For 8 point defects in crystals that contain sulfur, the substitution energy and maximum gap near the Fermi level were calculated with PBE, using CP2K 2026.2. The results are gathered in the table below.

```json
[
  {"crystal": "ZnCd3SeS3", "crystal structure": "Pmm2", "defect": "P-doped, cell of 32 atoms", "substitution energy (eV)": 2.2, "max. gap near the Fermi level (eV)": 0.878},
  {"crystal": "Cd2SeS", "crystal structure": "P3m1", "defect": "As-doped, cell of 36 atoms", "substitution energy (eV)": 2.1, "max. gap near the Fermi level (eV)": 0.579},
  {"crystal": "NaS2", "crystal structure": "I-42d", "defect": "As-doped, cell of 24 atoms", "substitution energy (eV)": 1.7, "max. gap near the Fermi level (eV)": 0.862},
  {"crystal": "Cd6SeS5", "crystal structure": "P3m1", "defect": "Bi-doped, cell of 36 atoms", "substitution energy (eV)": 2.1, "max. gap near the Fermi level (eV)": 1.079},
  {"crystal": "BaPbSeS", "crystal structure": "R3m", "defect": "K-doped, cell of 28 atoms", "substitution energy (eV)": 2.8, "max. gap near the Fermi level (eV)": 1.706},
  {"crystal": "Al2S3", "crystal structure": "P6_1", "defect": "Cl-doped, cell of 30 atoms", "substitution energy (eV)": 1.3, "max. gap near the Fermi level (eV)": 3.096},
  {"crystal": "Na3AsS4", "crystal structure": "I-43m", "defect": "Ge-doped, cell of 32 atoms", "substitution energy (eV)": 0.0, "max. gap near the Fermi level (eV)": 1.380},
  {"crystal": "Sn2SeS3", "crystal structure": "Imm2", "defect": "P-doped, cell of 24 atoms", "substitution energy (eV)": 1.7, "max. gap near the Fermi level (eV)": 0.270}
]
```

- No clear connection between the substitution energy and the maximum gap near the Fermi level can be seen among the crystals listed.
- Among the crystals in the table, Cl-doped Al2S3 has the largest maximum gap near the Fermi level (3.096 eV), and P-doped Sn2SeS3 has the smallest maximum gap near the Fermi level (0.270 eV).
- If we take the 5 crystals that contain selenium, their mean maximum gap near the Fermi level is 0.902 eV. For the remaining crystals it is 1.779 eV.

Here we consider neutral defects only, and the energies assume that atoms are exchanged with the pure elements.